## Lattice parameter a, formation energy and lattice parameter b across crystals of space group P2/m that contain antimony

The numbers below are calculated, not measured: lattice parameter a, formation energy and lattice parameter b for 13 crystals of space group P2/m that contain antimony, obtained with r2SCAN in VASP 6.6.1. Unlike the other columns, the mean atomic mass is simply worked out from the formula.

```
crystal       a (Å)  formation energy (eV/atom)   b (Å)  mean atomic mass (u)
Ga3SbAs2       6.69                       0.013  3.8636                 80.13
ScAg2SbS4      6.65                      -0.801  3.8500                 63.84
CuAu3Sn2Sb2    5.47                      -0.049  4.3061                141.92
Ga3SbP2        6.50                       0.068  3.7418                 65.48
GeSnSb4Te8     7.46                      -0.003  4.3866                121.37
Y4Sb2AsP       7.29                      -1.605  4.2063                 88.13
GeSnSb4Se8     7.07                      -0.060  4.0032                 93.58
Y2Sc2AlInSb6   7.34                      -0.704  4.2362                 95.01
CuAu3Sb4       5.48                       0.010  4.3506                142.69
Sc4Sb2AsP      6.85                      -1.361  3.9573                 66.16
In3SbAs2       7.06                      -0.095  4.1277                102.68
NaSbTeSe       7.37                      -0.606  4.2694                 87.83
Al3SbAs2       6.62                      -0.122  3.7936                 58.76
```

The largest lattice parameter b in the table belongs to GeSnSb4Te8 (4.3866 Å). The smallest belongs to Ga3SbP2 (3.7418 Å). There is a general tendency for the mean atomic mass to be higher when the lattice parameter b is larger, but it is a tendency, not a strict rule. For NaSbTeSe and In3SbAs2, the lattice parameter b is 4.2694 Å and 4.1277 Å, and the mean atomic mass is 87.83 u and 102.68 u. Here the crystal with the larger lattice parameter b has the lower mean atomic mass, against the tendency. Not every crystal in this list can necessarily be made. Calculations of this kind cannot show that, and some of the entries exist only on paper.